### Poisson's ratio and bulk modulus of crystals that contain tantalum

The Poisson's ratio and bulk modulus given below for 7 crystals that contain tantalum were obtained from HSE06 calculations performed with VASP. We note that the mean atomic mass follows from the composition and was not computed.

| crystal | structure | mean atomic mass (u) | Poisson's ratio | bulk modulus (GPa) |
|---|---|---|---|---|
| TaIrSn | half-Heusler | 164.0 | 0.308 | 204.27 |
| TaIrGe | half-Heusler | 148.6 | 0.315 | 220.56 |
| TaIrSi | half-Heusler | 133.8 | 0.313 | 237.33 |
| Ta2O5 | C2/m | 63.1 | 0.336 | 72.80 |
| KTaO3 | Cmmm | 53.6 | 0.301 | 149.83 |
| KTaO3 | R-3 | 53.6 | 0.305 | 80.53 |
| NaTaO3 | cubic perovskite | 50.4 | 0.260 | 218.42 |

On the whole, the Poisson's ratio tends to be higher where the mean atomic mass is higher. TaIrSn and Ta2O5 depart from this trend: TaIrSn has the higher mean atomic mass (164.0 u against 63.1 u), yet its Poisson's ratio is lower (0.308 against 0.336).